For 8 crystals that contain oxygen, the formation energy and degree of spin polarisation near the Fermi level were calculated with PBE+D3(BJ), using VASP. The results are given in the following table. The mean atomic mass requires no calculation of the kind described here. It is fixed by the formula.

| crystal | mean atomic mass (u) | formation energy (eV/atom) | degree of spin polarisation (%) |
|---|---|---|---|
| CuSO4 (F-43m) | 26.6 | -0.91 | 98.63 |
| Al2CuSiO6 (P-3m1) | 24.2 | -2.16 | 96.71 |
| CrNiO4 (C2/m) | 29.1 | -1.19 | 95.17 |
| Mg2CuHgO4 (R3m) | 47.1 | -1.52 | 92.00 |
| Sr2CoBr2O2 (I4/mmm) | 60.9 | -2.09 | 79.76 |
| CoNiO4 (P2/m) | 30.3 | -0.78 | 74.60 |
| Sr2FeBr2O2 (I4/mmm) | 60.4 | -2.17 | 72.50 |
| CdNiO4 (Amm2) | 39.2 | -0.32 | 16.53 |

A higher mean atomic mass mostly goes together with a lower degree of spin polarisation near the Fermi level in this table. One departure from this concerns Sr2CoBr2O2 and CdNiO4. Although the mean atomic mass of Sr2CoBr2O2 is higher, at 60.9 u against 39.2 u, its degree of spin polarisation near the Fermi level is higher, at 79.76 % against 16.53 %.

Calculations of this kind do not show whether all of these crystals can be made, and some of them exist only on paper.